# Table of formation energy, shear modulus, transverse speed of sound and mean nearest-neighbour distance for crystals that contain silicon

This memo reports formation energy, shear modulus, transverse speed of sound and mean nearest-neighbour distance for 14 crystals that contain silicon. All values come from PET-OMAD-S calculations in UPET.

```
crystal	structure	formation energy (eV/atom)	shear modulus (GPa)	transverse speed of sound (km/s)	mean nearest-neighbour distance (Å)
MoSi2	I4/mmm	-0.598	159	5.003	2.5897
Mg3Cd5Si4	P-43m	0.035	26	2.292	2.7357
Si11Sn	Cm	0.046	44	3.959	2.3621
HfV3Si8	Amm2	-0.461	87	3.901	2.4560
Si4Ge3Sn	P-43m	0.067	42	3.170	2.4333
BaSiGe	R3m	-0.353	30	2.490	2.8054
Si7C3	Imm2	0.071	85	5.467	1.9015
HfSiGeC	P3m1	-0.094	46	2.599	2.0901
Ti3Mo3Si4	Amm2	-0.688	109	4.155	2.4649
SrMg4Si3	P4/mmm	-0.291	39	3.864	2.7210
TaNbSi	P3m1	-0.053	54	2.367	2.5184
Si2Ge3Sn	Cmc2_1	0.031	37	2.809	2.4346
ZrTi3Si4	Pmmm	-0.600	41	2.919	2.6309
ScNbSiGeTe8	Cm	-0.376	19	1.713	2.7142
```

- MoSi2 tops the table in shear modulus with 159 GPa. ScNbSiGeTe8 sits at the bottom with 19 GPa.
- In general, where the shear modulus is higher, the transverse speed of sound is higher too.
- One exception is TaNbSi compared with SrMg4Si3. Its shear modulus is higher (54 GPa against 39 GPa), while its transverse speed of sound is lower (2.367 km/s against 3.864 km/s).